**Computed maximum atomic spin moment, formation energy, lattice parameter c and volume per atom for crystals of space group Pbam that contain antimony**

Listed below are 7 crystals of space group Pbam that contain antimony with their maximum atomic spin moment, formation energy, lattice parameter c and volume per atom, all calculated with PBE using VASP 6.6.1.

| crystal | max. spin moment of an atom (μB) | formation energy (eV/atom) | c (Å) | volume per atom (Å³) |
|---|---|---|---|---|
| Ba3Mn4Bi6Sb2 | 3.5 | −0.15 | 4.122 | 32.0 |
| Ba2Ca3Co2Sb6 | 1.1 | −0.58 | 4.502 | 31.2 |
| Ca5Mn2Sb6 | 3.7 | −0.63 | 4.458 | 29.4 |
| Ca5Cr2Sb6 | 3.2 | −0.57 | 4.551 | 29.3 |
| Ca5Fe2Sb6 | 2.8 | −0.57 | 4.371 | 28.8 |
| Ca5Ni2Sb6 | 0.0 | −0.64 | 4.315 | 28.2 |
| Ga2NiRh4Sb | 0.0 | −0.40 | 4.039 | 14.8 |

A larger volume per atom mostly goes with a larger maximum atomic spin moment in this table. The tendency does not hold for Ba2Ca3Co2Sb6 and Ca5Cr2Sb6. Although Ba2Ca3Co2Sb6 has a larger volume per atom, 31.2 Å³ against 29.3 Å³, its maximum atomic spin moment of 1.1 μB is smaller than the 3.2 μB of Ca5Cr2Sb6.